For each of 16 crystals of space group C2/m that contain oxygen, the table lists the net spin moment per atom, volume per atom and band gap. These are computed values, obtained with PBE as implemented in VASP 6.6.1.

```
crystal    net moment per atom (μB)  volume per atom (Å³)  band gap (eV)
MgFeS2O8                       0.33                11.727            0.4
NaLiNi2O4                      0.25                 9.508            0.0
TaFeO4                         0.83                13.202            0.4
Ba2NdNbO6                      0.30                16.033            0.7
HfIrMo2O8                      0.24                11.742            0.0
V3CrO8                         0.42                 9.937            0.0
NiSnP2O8                       0.17                11.624            0.8
TaNbV2O8                       0.33                11.218            0.0
FeO                            1.71                10.127            0.0
CuCrO2                         0.00                11.074            1.3
MnSnSb2O8                      0.39                14.650            0.0
Ba2TiRuO6                      0.19                13.558            0.0
Mn4CdO8                        0.14                12.543            0.0
V2NiSnO8                       0.17                12.843            1.5
Sr2ZrRuO6                      0.20                13.289            0.0
Li2ZrNiO4                      0.25                10.071            1.3
```

We see no clear connection between the net spin moment per atom and the volume per atom of these crystals.

As a rule, PBE yields band gaps below the measured values. With PBE, the calculated volumes usually come out slightly above the measured values, and the densities correspondingly slightly below.